# Volume per atom and density for a set of crystals of three elements

For this part of the work we calculated the volume per atom and density of 13 crystals of three elements, using r2SCAN as implemented in VASP, and the results are collected in the table below. We list the mean atomic mass only for reference, since it follows from the chemical formula and not from the calculations.

| crystal | mean atomic mass (u) | volume per atom (Å³) | density (g/cm³) |
|---|---|---|---|
| ScAl8Cu4 (I4/mmm) | 39.62 | 14.57 | 4.5 |
| Ca3LaSi8 (P-4m2) | 40.32 | 20.94 | 3.2 |
| LuScO3 (P3m1) | 53.58 | 11.73 | 7.6 |
| Mg3ZnAg2 (P6_3/mmc) | 59.01 | 18.88 | 5.2 |
| AgGaS2 (I4/mcm) | 60.43 | 20.11 | 5.0 |
| CdZnS2 (Cm) | 60.48 | 22.31 | 4.5 |
| CrCoGe (P6_3/mmc) | 61.19 | 12.59 | 8.1 |
| CdHgS2 (Pmn2_1) | 94.28 | 25.82 | 6.1 |
| LuInCo2 (Pmma) | 101.91 | 17.44 | 9.7 |
| HfSnSe4 (P4/mmm) | 102.18 | 24.69 | 6.9 |
| GaIn2Sb3 (Pm) | 110.77 | 33.08 | 5.6 |
| Ir7Si2Ge2 (P3m1) | 140.63 | 15.19 | 15.4 |
| LuNiBi (half-Heusler) | 147.55 | 21.45 | 11.4 |

The density ranges from 3.2 g/cm³ for Ca3LaSi8 up to 15.4 g/cm³ for Ir7Si2Ge2. On the whole, crystals with a higher mean atomic mass also tend to have a higher density, although the trend is not without exceptions. This tendency does not hold everywhere. GaIn2Sb3 has a higher mean atomic mass than CrCoGe (110.77 u against 61.19 u), yet its density of 5.6 g/cm³ is lower than the 8.1 g/cm³ of CrCoGe. In spite of its heavier atoms, GaIn2Sb3 is less dense than CrCoGe, and this is explained by the larger volume per atom of GaIn2Sb3: 33.08 Å³, while that of CrCoGe is 12.59 Å³. Because density equals mean atomic mass over volume per atom, this is sufficient to reverse the order set by the masses. On average, the density is 9.6 g/cm³ among the 3 crystals that contain lutetium, compared with 6.5 g/cm³ among the rest of the table.